Calculated Debye temperature, longitudinal speed of sound, static permittivity and minimum direct gap for crystals of two elements

For 7 crystals of two elements I calculated the Debye temperature, longitudinal speed of sound, static permittivity and minimum direct gap with PBEsol, using VASP 6.6.1, and collected the results below.

\begin{tabular}{lrrrr}
\hline
crystal & elastic Debye temperature (K) & longitudinal speed of sound (km/s) & static relative permittivity & minimum direct gap (eV) \\
\hline
Rb2Se (antifluorite) & 140 & 2.7 & 6 & 2.17 \\
BaS2 (C2/c) & 204 & 3.8 & 10 & 1.54 \\
CdCl2 (Pnnm) & 208 & 3.6 & 12 & 2.71 \\
AgH (wurtzite) & 258 & 3.9 & 12 & 1.97 \\
BaH2 (fluorite) & 262 & 3.8 & 11 & 1.74 \\
SiO2 (P4\_32\_12) & 546 & 5.5 & 4 & 5.55 \\
GeO2 (P4\_2/mnm) & 730 & 8.2 & 14 & 1.56 \\
\hline
\end{tabular}

Of all the crystals here, Rb2Se has the lowest longitudinal speed of sound, 2.7 km/s, and GeO2 the highest, 8.2 km/s. As a rule, though with exceptions, the longitudinal speed of sound is higher where the Debye temperature is higher. Compare CdCl2 and BaS2: CdCl2 has a Debye temperature of 208 K and BaS2 one of 204 K, so CdCl2 has the higher Debye temperature. Its longitudinal speed of sound is lower, though: 3.6 km/s for CdCl2, 3.8 km/s for BaS2.